Calculations with MACE-MPA-0 in MACE provide the maximum shift of a host atom, outward shift of the neighbours and defect formation energy of 6 carbon vacancies in crystals that contain carbon, which are set out in the table below.

```json
[
  {"crystal": "TiSiC2", "crystal structure": "Cm", "defect": "C vacancy (site 6 of 10), cell of 39 atoms", "max. shift of a host atom (Å)": 0.119, "mean outward shift of neighbours (Å)": 0.0, "defect formation energy (eV)": 0.848},
  {"crystal": "HfTiC2", "crystal structure": "R-3m", "defect": "C vacancy, cell of 27 atoms", "max. shift of a host atom (Å)": 0.147, "mean outward shift of neighbours (Å)": 0.1, "defect formation energy (eV)": 0.874},
  {"crystal": "Zr2Al4C5", "crystal structure": "R-3m", "defect": "C vacancy (next to 3 Al and 3 Zr), cell of 43 atoms", "max. shift of a host atom (Å)": 0.154, "mean outward shift of neighbours (Å)": 0.1, "defect formation energy (eV)": 0.651},
  {"crystal": "NbSi3C4", "crystal structure": "P3m1", "defect": "C vacancy (site 2 of 4), cell of 31 atoms", "max. shift of a host atom (Å)": 0.183, "mean outward shift of neighbours (Å)": 0.0, "defect formation energy (eV)": 1.983},
  {"crystal": "TaSiC2", "crystal structure": "P3m1", "defect": "C vacancy (site 4 of 6), cell of 35 atoms", "max. shift of a host atom (Å)": 0.454, "mean outward shift of neighbours (Å)": 0.3, "defect formation energy (eV)": 2.639},
  {"crystal": "SiC", "crystal structure": "Imm2", "defect": "C vacancy (site 3 of 3), cell of 29 atoms", "max. shift of a host atom (Å)": 0.529, "mean outward shift of neighbours (Å)": 0.2, "defect formation energy (eV)": 1.141}
]
```

On the whole, crystals with a larger maximum shift of a host atom also tend to have a larger outward shift of the neighbours, although the tendency is not without exceptions. The comparison between the C vacancy in NbSi3C4 and the C vacancy in HfTiC2 does not fit this picture. The maximum shift of a host atom of the C vacancy in NbSi3C4 is 0.183 Å, larger than the 0.147 Å of the C vacancy in HfTiC2, but the outward shift of the neighbours of the C vacancy in NbSi3C4 is smaller, at 0.0 Å compared with 0.1 Å. Here the defects carry no charge, and their energies are defined with respect to atoms exchanged with the pure elements.